Crystals of space group R-3m that contain fluorine: elastic constant C33 and density

Calculated elastic constant C33 and density for 11 crystals of space group R-3m that contain fluorine. Method: SevenNet-0. Code: SevenNet 0.13.0.

```
crystal	C33 (GPa)	density (g/cm³)
NaIF2	151.9	3.456
BaPbF6	86.1	5.709
CuAsF4	117.3	4.742
InCuF4	103.9	5.511
ScAuF4	137.8	6.285
RbIF2	84.8	4.058
CdSnF4	110.7	5.593
SrReF6	85.3	5.683
AlCuF4	146.6	4.287
Rb4AsF	34.2	3.511
LuAgF4	90.1	6.745
```

No clear link between elastic constant C33 and density in this table. BaPbF6 and RbIF2 barely differ in elastic constant C33 (86.1 GPa, 84.8 GPa). In density they are well apart (5.709 g/cm³, 4.058 g/cm³). Elastic constant C33 runs from 34.2 GPa for Rb4AsF up to 151.9 GPa for NaIF2.